Computed surface energy, band gap, mean nearest-neighbour distance and ionisation energy of selected films that contain indium

We calculated the surface energy, band gap, mean nearest-neighbour distance and ionisation energy of 7 films that contain indium with PBE in VASP, and the table summarizes the results.

| crystal | crystal structure | film | surface energy (J/m²) | band gap (eV) | mean nearest-neighbour distance (Å) | ionisation energy (eV) |
|---|---|---|---|---|---|---|
| In5SbAs2P2(100) | Imm2 | 6.6 Å | 0.487 | 0.6 | 2.6282 | 4.97 |
| Ga2InSb2As(11-20) | P3m1 | 4.4 Å | 0.289 | 1.2 | 2.5847 | 4.99 |
| InTe(101) | I4/mcm | 8.3 Å | 0.296 | 0.5 | 2.8988 | 4.47 |
| AlGa2InAs4(11-20) | R3m | 10.3 Å | 0.520 | 0.9 | 2.4961 | 4.99 |
| InBPN(11-20) | R3m | 10.2 Å | 0.802 | 0.3 | 1.7806 | 4.70 |
| AlIn4As3P2(11-20) | R3m | 8.5 Å | 0.463 | 1.1 | 2.5433 | 5.12 |
| Ga2In3As5(010) | Cm | 4.2 Å | 0.372 | 1.5 | 2.5013 | 5.15 |

Crystals with a higher surface energy mostly have a smaller mean nearest-neighbour distance, though this is a tendency and not a strict rule. In5SbAs2P2(100) and Ga2In3As5(010) go against this trend. In5SbAs2P2(100) has the higher surface energy of the two (0.487 J/m² against 0.372 J/m²), yet its mean nearest-neighbour distance (2.6282 Å) is larger than that of Ga2In3As5(010) (2.5013 Å). If we separate out the 3 crystals that contain phosphorus, their mean surface energy comes to 0.584 J/m², against 0.369 J/m² for the rest. Of all the crystals listed, InBPN(11-20) has the highest surface energy, at 0.802 J/m². The lowest value belongs to Ga2InSb2As(11-20), at 0.289 J/m².